**Band gap and effective electron mass calculated for crystals that contain hafnium**

All values of band gap and effective electron mass in this table come from LDA calculations performed with SIESTA 5.4.2 on 9 crystals that contain hafnium. For every crystal, the structure entering these calculations had first been relaxed with PBE.

```
crystal        structure  band gap (eV)  electron mass (mₑ)
HfGeO4             P-4m2            0.8               0.229
HfPbO3            P4/mbm            2.1               0.286
HfZnO3                Cm            2.8               0.374
Hf3SnO8             Pmm2            2.4               0.441
Ba2ZrHfSO5          Imma            2.3               0.500
ZrHfSnO6            P3m1            2.3               0.665
HfSi4Ge2SnO16         C2            3.6               0.807
ZrHf3O8             Pmm2            4.2               0.838
ZrHfSi2O8          I-4m2            4.5               1.931
```

Across the table, the effective electron mass ranges from 0.229 mₑ for HfGeO4 to 1.931 mₑ for ZrHfSi2O8. Crystals with a larger band gap tend to have a larger effective electron mass as well. One deviation concerns HfZnO3 and ZrHfSnO6, where the band gap is larger for HfZnO3 (2.8 eV, compared with 2.3 eV for ZrHfSnO6) but the effective electron mass of HfZnO3 (0.374 mₑ) is smaller than that of ZrHfSnO6 (0.665 mₑ). A mean effective electron mass of 0.984 mₑ is found for the 4 entries that contain zirconium, while the remaining entries give 0.427 mₑ.